**Calculated mean nearest-neighbour distance and density of crystals that contain phosphorus**

We calculated the mean nearest-neighbour distance and density of 14 crystals that contain phosphorus with SevenNet-l3i5. The calculations were run in SevenNet. The results are in the table.

| crystal | structure | mean nearest-neighbour distance (Å) | density (g/cm³) |
|---|---|---|---|
| TaNbP2 | Imm2 | 2.534 | 8.7 |
| Au2P3 | C2/m | 2.286 | 8.2 |
| Ni2P | antifluorite | 2.276 | 6.8 |
| Zr4Ni3P8 | P-4m2 | 2.452 | 5.7 |
| PdP2 | C2/c | 2.270 | 5.4 |
| Ga8AsP7 | R3 | 2.352 | 4.5 |
| SrSnP | P4/nmm | 2.683 | 4.5 |
| Al2SbP | R-3m | 2.622 | 4.4 |
| Ba2TlPCl2 | P-6m2 | 3.289 | 4.4 |
| Zn2PF | P-6m2 | 2.344 | 4.3 |
| InPS2 | P-6m2 | 2.528 | 4.2 |
| Li4VMnCo2P4 | I-42m | 2.384 | 3.8 |
| B4AsP3 | Amm2 | 1.979 | 3.6 |
| Al6GaBP8 | F-43m | 2.240 | 2.6 |

Of all the crystals, Ba2TlPCl2 has the largest mean nearest-neighbour distance (3.289 Å). B4AsP3 has the smallest mean nearest-neighbour distance (1.979 Å). We see no clear link between the density and the mean nearest-neighbour distance here.